Calculated with MACE-MPA-0 in MACE 0.3.16: mean nearest-neighbour distance, elastic constant C13 and minimum optical phonon frequency of 6 crystals of space group I-4m2 that contain boron.

| crystal | mean nearest-neighbour distance (Å) | C13 (GPa) | min. optical phonon at Γ (cm⁻¹) |
|---|---|---|---|
| ScBS3 | 2.201 | 34.98 | 65 |
| ErCoAgB2 | 2.172 | 95.05 | 66 |
| ErCoAuB2 | 2.195 | 111.80 | 96 |
| ErCoCuB2 | 2.168 | 107.61 | 118 |
| WMoB2 | 2.105 | 317.24 | 134 |
| CrMoB2 | 2.015 | 220.82 | 142 |

The table shows a tendency: a higher minimum optical phonon frequency goes mostly with a higher elastic constant C13. The tendency does not always hold. For ErCoCuB2, the minimum optical phonon frequency is higher than for ErCoAuB2 (118 cm⁻¹ against 96 cm⁻¹), and still its elastic constant C13 is lower (107.61 GPa against 111.80 GPa). Of all entries, WMoB2 shows the highest elastic constant C13 (317.24 GPa) and ScBS3 the lowest (34.98 GPa). Only one element changes in the series ErCoCuB2 107.61 GPa, ErCoAgB2 95.05 GPa, ErCoAuB2 111.80 GPa. The elastic constant C13 does not move in one direction down the group.